# Crystals that contain silicon: calculated density of states near the Fermi level and volume per atom

Using VASP 6.6.1, I obtained the density of states near the Fermi level and volume per atom of 9 crystals that contain silicon at the LDA level. These calculated values are listed in the table. I obtained the mean atomic mass from the chemical formula alone, not from the calculations.

<table>
<tr><th>crystal</th><th>DOS within 0.2 eV of the Fermi level (states/eV per atom)</th><th>mean atomic mass (u)</th><th>volume per atom (Å³)</th></tr>
<tr><td>Cu2SiO4 (I-42m)</td><td>0.48</td><td>31.31</td><td>10.66</td></tr>
<tr><td>NiPd2RuSi4 (Pm)</td><td>0.26</td><td>60.62</td><td>13.29</td></tr>
<tr><td>Nb2PtSi2 (Immm)</td><td>0.35</td><td>87.41</td><td>14.98</td></tr>
<tr><td>ZrTiSiGe (Pmm2)</td><td>0.40</td><td>59.95</td><td>16.35</td></tr>
<tr><td>TiMoSi2 (P2_1/m)</td><td>0.56</td><td>50.00</td><td>13.96</td></tr>
<tr><td>Co3PtSi4 (R3)</td><td>0.43</td><td>60.53</td><td>11.30</td></tr>
<tr><td>W2Si3 (I4/mmm)</td><td>0.57</td><td>90.39</td><td>13.49</td></tr>
<tr><td>HfTiSi2 (P2_1/m)</td><td>0.27</td><td>70.63</td><td>15.37</td></tr>
<tr><td>CoPtSiGe (Pmn2_1)</td><td>0.21</td><td>88.68</td><td>13.61</td></tr>
</table>

The densities of states near the Fermi level and volumes per atom in the table do not vary together in any evident manner. Splitting the table, the 3 crystals that contain titanium average 15.23 Å³ in volume per atom, while the others average 12.89 Å³.